### Tantalum vacancies, calculated density of states near the Fermi level and defect formation energy

Listed here are 10 tantalum vacancies with their density of states near the Fermi level and defect formation energy. I obtained every value from r2SCAN calculations run in VASP.

```
crystal,crystal structure,defect,DOS within 0.4 eV of the Fermi level (states/eV per atom),defect formation energy (eV)
TaSn2,I4/mcm,"Ta vacancy, cell of 23 atoms",0.6,1.424
Ta7Nb9,Pm-3m,"Ta vacancy (site 1 of 3), cell of 31 atoms",1.2,2.456
Ta2Ag,Cmmm,"Ta vacancy (14-fold site), cell of 35 atoms",0.8,2.506
TaVN,P4/nmm,"Ta vacancy, cell of 23 atoms",0.5,2.866
Ta3V3B4,P2/m,"Ta vacancy (12-fold site), cell of 29 atoms",0.4,3.515
TaC,P6_3mc,"Ta vacancy (site 1 of 2), cell of 31 atoms",0.3,4.117
TaNbP2,Cm,"Ta vacancy (site 1 of 3), cell of 35 atoms",0.4,4.552
Ti4TaC4,I4/m,"Ta vacancy, cell of 35 atoms",0.3,4.571
HfTa2NbC4,C2/m,"Ta vacancy, cell of 31 atoms",0.2,4.781
Ba2NaTa3O9,P-3m1,"Ta vacancy (site 1 of 2), cell of 29 atoms",0.4,5.336
```

Of all entries, the Ta vacancy in Ta7Nb9 shows the highest density of states near the Fermi level (1.2 states/eV per atom) and the Ta vacancy in HfTa2NbC4 the lowest (0.2 states/eV per atom). I see a general tendency for the defect formation energy to decrease as the density of states near the Fermi level increases. The Ta vacancy in Ba2NaTa3O9 and the Ta vacancy in TaC go against this: the Ta vacancy in Ba2NaTa3O9 has the higher density of states near the Fermi level of the two (0.4 states/eV per atom against 0.3 states/eV per atom), yet its defect formation energy is higher (5.336 eV against 4.117 eV). I find a mean density of states near the Fermi level of 0.3 states/eV per atom for the 3 crystals that contain carbon and of 0.6 states/eV per atom for the remainder. All defects here are neutral. Their energies refer to atoms exchanged with the pure elements.